The table lists the shear modulus, density and mean nearest-neighbour distance of 17 crystals that contain calcium, calculated with MACE-MPA-0 in MACE 0.3.16. The mean atomic mass in the table follows from the formula rather than from the calculations.

```
crystal              shear modulus (GPa)  mean atomic mass (u)  density (g/cm³)  mean nearest-neighbour distance (Å)
Ca2SiCO6 (R32)                        28                 21.62             2.65                                1.622
CaMgTi4O8 (Amm2)                      70                 27.42             4.31                                2.059
Ca2SiGeO6 (Fm-3m)                    138                 27.69             4.58                                1.969
CaZrMoO6 (P312)                       39                 35.92             4.23                                2.026
CaZnAl8Co2 (Cmmm)                     41                 36.60             3.50                                2.504
BaCaTi2O6 (P4mm)                      49                 36.91             4.76                                2.038
Ca2ScTaO6 (Pmm2)                      48                 40.21             4.90                                2.035
CaMgRh4O8 (F-43m)                     27                 43.14             5.84                                2.069
CaGdCuO4 (I4mm)                       65                 46.41             6.32                                2.053
Ca2SnPbO6 (P4/mmm)                    66                 50.21             5.79                                2.226
BaCaO2 (P-6m2)                        16                 52.35             4.88                                2.574
Ca3Li3CdPb (R-3m)                     10                 57.58             3.41                                3.367
CaLa2HfO6 (P2_1/c)                    61                 59.24             6.70                                2.173
CaPbO2 (Pmma)                         24                 69.82             6.77                                2.321
K2Ca2BiAs (P4mm)                      12                 73.71             3.36                                3.193
Sr7Ca (Fm-3m)                          7                 81.68             2.54                                4.227
CsRbCa2Y2Te6 (Amm2)                    8                103.50             4.22                                3.141
```

In most cases, a crystal with a larger mean nearest-neighbour distance shows a lower shear modulus. Ca2SnPbO6 runs against this tendency: its mean nearest-neighbour distance is larger than that of Ca2SiCO6 (2.226 Å against 1.622 Å), yet its shear modulus is higher (66 GPa against 28 GPa). CaMgTi4O8 and CaZrMoO6 also break the tendency: CaMgTi4O8 has the larger mean nearest-neighbour distance, 2.059 Å against 2.026 Å, but its shear modulus of 70 GPa is higher than the 39 GPa of CaZrMoO6. The shear modulus ranges from 7 GPa for Sr7Ca to 138 GPa for Ca2SiGeO6.